Here are the minimum optical phonon frequency, density and volume per atom of 12 crystals of space group C2, as obtained from PBE calculations with CP2K.

\begin{tabular}{lrrr}
\hline
crystal & min. optical phonon at Γ (cm⁻¹) & density (g/cm³) & volume per atom (Å³) \\
\hline
Ti2GeO6 & 83 & 2.774 & 17.6 \\
Si2CO6 & 128 & 2.858 & 10.6 \\
AlGaN2O8 & 126 & 3.156 & 11.1 \\
ScAlSi2O7 & 108 & 3.382 & 10.7 \\
Hf2SiGeO8 & -64 & 3.412 & 23.8 \\
Ge2Se3S & 48 & 4.029 & 28.5 \\
ScInSi2O7 & 118 & 4.077 & 12.1 \\
Si5Ge6Sn & 75 & 4.131 & 23.3 \\
LaYSi2O7 & 64 & 4.258 & 14.0 \\
TeSe5 & 49 & 4.915 & 29.4 \\
CdSnTeSe & 33 & 6.230 & 29.2 \\
Nb6As5P & 114 & 7.614 & 17.5 \\
\hline
\end{tabular}

The minimum optical phonon frequency ranges from -64 cm⁻¹ for Hf2SiGeO8 up to 128 cm⁻¹ for Si2CO6. The minimum optical phonon frequency and the volume per atom tend to move in opposite directions in this table. The trend breaks for TeSe5 and Hf2SiGeO8. Although TeSe5 has the higher minimum optical phonon frequency of the two (49 cm⁻¹ and -64 cm⁻¹), its volume per atom is larger, at 29.4 Å³ against 23.8 Å³. The trend also fails for Ti2GeO6 and LaYSi2O7. For Ti2GeO6 the minimum optical phonon frequency is 83 cm⁻¹, against 64 cm⁻¹ for LaYSi2O7, so its minimum optical phonon frequency is higher. Its volume per atom, however, is larger: 17.6 Å³ compared with 14.0 Å³. Split the table into the 4 crystals that contain germanium and the others: the mean minimum optical phonon frequency is 36 cm⁻¹ for the first group and 92 cm⁻¹ for the second.

Read the negative values in the phonon table as imaginary frequencies. An imaginary frequency tells you the structure is not stable in this form. Not all of these crystals are necessarily possible to make, and calculations like these cannot decide that. Some exist only on paper.